Calculations with PBEsol in VASP gave the mean nearest-neighbour distance, formation energy and density of 9 crystals that contain germanium, which are listed here.

```
crystal        structure  mean nearest-neighbour distance (Å)  formation energy (eV/atom)  density (g/cm³)
Zr2SiGeO8           P3m1                               1.7668                       -2.63              2.4
Si3GeO8               P3                               1.6257                       -2.57              2.4
Ge3Sb4              P31c                               2.6969                        0.20              5.5
TiNi3Si3Ge            Pm                               2.3570                       -0.42              6.1
HfGe2N4           P2_1/m                               1.8749                       -0.63              6.6
GePb2Se3            P3m1                               2.9345                       -0.42              7.7
Ni2Ge3             P-3m1                               2.4516                       -0.13              7.8
NiPdIr2Si2Ge2         Pm                               2.3983                       -0.50             10.8
Ir2SiGe           Pmn2_1                               2.4487                       -0.52             13.7
```

At 0.20 eV/atom, the formation energy of Ge3Sb4 is the highest in the set. That of Zr2SiGeO8, -2.63 eV/atom, is the lowest. In most cases, a higher formation energy goes with a larger mean nearest-neighbour distance. TiNi3Si3Ge and Ir2SiGe run against this tendency: TiNi3Si3Ge has the higher formation energy (-0.42 eV/atom against -0.52 eV/atom), yet its mean nearest-neighbour distance is smaller (2.3570 Å against 2.4487 Å). The 5 crystals that contain silicon have a mean formation energy of -1.33 eV/atom, the others one of -0.24 eV/atom.